**Crystals that contain selenium: minimum direct gaps**

Listed below are the minimum direct gaps of 12 crystals that contain selenium, as calculated in VASP with r2SCAN. Prior to these calculations, the crystal structures were relaxed with PBEsol. Unlike the other columns, the mean atomic mass is not calculated but is determined by the formula alone.

| crystal | structure | minimum direct gap (eV) | mean atomic mass (u) |
|---|---|---|---|
| Pb2SeS | P4/mmm | 0.410 | 131 |
| NaCuSe | P4/nmm | 0.615 | 55 |
| Na3AsSe4 | P-42_1c | 0.743 | 57 |
| Pb2TeSe | R-3m | 0.772 | 155 |
| MnSe | NiAs type | 1.172 | 67 |
| WSeO6 | P4mm | 1.192 | 45 |
| Cd4Se3S | Cm | 1.229 | 90 |
| K5AgSe3 | P-62m | 1.509 | 60 |
| TaCu3Te3Se | R3m | 1.774 | 104 |
| Mg5HgTe2Se3S | Cm | 1.865 | 71 |
| Mg7HgTe2Se6 | Amm2 | 1.955 | 69 |
| RbAuSe | Cmcm | 2.406 | 120 |

The largest minimum direct gap in the table belongs to RbAuSe, at 2.406 eV, while the smallest is that of Pb2SeS, at 0.410 eV. No clear connection between the mean atomic mass and the minimum direct gap can be discerned in these data.